## Crystals of space group I4/mmm: density, mean nearest-neighbour distance and maximum zone-centre phonon frequency without LO shift

The table lists the density, mean nearest-neighbour distance and maximum zone-centre phonon frequency without LO shift of 10 crystals of space group I4/mmm, calculated with PET-MAD-S 1.6+D3(BJ) in UPET 0.3.1. We take the mean atomic mass from the chemical formula. No calculation is needed for it.

| crystal | density (g/cm³) | mean atomic mass (u) | mean nearest-neighbour distance (Å) | max. phonon at Γ, no LO shift (cm⁻¹) |
|---|---|---|---|---|
| Ag5Cl4F | 5.54 | 70.01 | 2.5047 | 241 |
| Sc4AlN5 | 4.33 | 27.68 | 2.1217 | 783 |
| Ag5Br4F | 6.28 | 87.80 | 2.5571 | 227 |
| NaBrF | 3.59 | 40.63 | 2.2759 | 363 |
| YSc4N5 | 4.74 | 33.88 | 2.2012 | 644 |
| Ba3Y2S6 | 3.92 | 71.11 | 2.7224 | 379 |
| Sc4InN5 | 5.31 | 36.47 | 2.2191 | 643 |
| CaSe2 | 4.21 | 66.01 | 2.6462 | 247 |
| Sr2TiO4 | 5.05 | 41.01 | 2.1047 | 571 |
| Ag5I4F | 6.54 | 106.59 | 2.6454 | 199 |

The lowest maximum zone-centre phonon frequency without LO shift belongs to Ag5I4F (199 cm⁻¹), the highest maximum zone-centre phonon frequency without LO shift to Sc4AlN5 (783 cm⁻¹). Crystals with a higher mean atomic mass mostly have a lower maximum zone-centre phonon frequency without LO shift. The tendency does not hold for Ba3Y2S6 and CaSe2. Although Ba3Y2S6 has a higher mean atomic mass (71.11 u against 66.01 u), its maximum zone-centre phonon frequency without LO shift is higher than that of CaSe2 (379 cm⁻¹ against 247 cm⁻¹). Each step down the group lowers the maximum zone-centre phonon frequency without LO shift, as the series Ag5Cl4F 241 cm⁻¹, Ag5Br4F 227 cm⁻¹, Ag5I4F 199 cm⁻¹ shows. The 3 crystals that contain scandium have a mean maximum zone-centre phonon frequency without LO shift of 690 cm⁻¹, the others a mean of 318 cm⁻¹.